The table lists the maximum atomic spin moments of 10 crystals that contain oxygen, calculated with PW91 in SIESTA. The column for the mean atomic mass is derived from the chemical formula of each crystal.

| crystal | structure | mean atomic mass (u) | max. spin moment of an atom (μB) |
|---|---|---|---|
| InCoO3 | P6_3/mmc | 44.35 | 1.5 |
| Hf2TiVO8 | Cm | 48.65 | 1.0 |
| Sr2NbRuO6 | P4/mmm | 46.52 | 0.9 |
| BaMoAs2O8 | C2/m | 42.59 | 1.4 |
| Sr2Cu3Br2O4 | I4/mmm | 53.61 | 0.0 |
| NiO | R-3m | 37.35 | 1.4 |
| V3InO6 | R3 | 36.36 | 1.4 |
| Sc2TiBiO6 | R32 | 44.28 | 0.3 |
| CrAs2O6 | P-31m | 33.09 | 2.8 |
| Hf2TiNbO8 | Cm | 52.15 | 0.4 |

The maximum atomic spin moment ranges from 0.0 μB for Sr2Cu3Br2O4 to 2.8 μB for CrAs2O6. In general, a higher mean atomic mass goes with a smaller maximum atomic spin moment in this table, although the relation does not hold for every pair. One deviation is found for Hf2TiVO8 and Sc2TiBiO6. The mean atomic mass is 48.65 u for Hf2TiVO8 and 44.28 u for Sc2TiBiO6, while the maximum atomic spin moment is 1.0 μB and 0.3 μB, so the maximum atomic spin moment of Hf2TiVO8 is larger despite its higher mean atomic mass. InCoO3 and Sc2TiBiO6 have nearly the same mean atomic mass (44.35 u and 44.28 u), but clearly different values of the maximum atomic spin moment (1.5 μB and 0.3 μB). The average maximum atomic spin moment differs between the 3 crystals that contain titanium (0.6 μB) and the rest of the table (1.3 μB).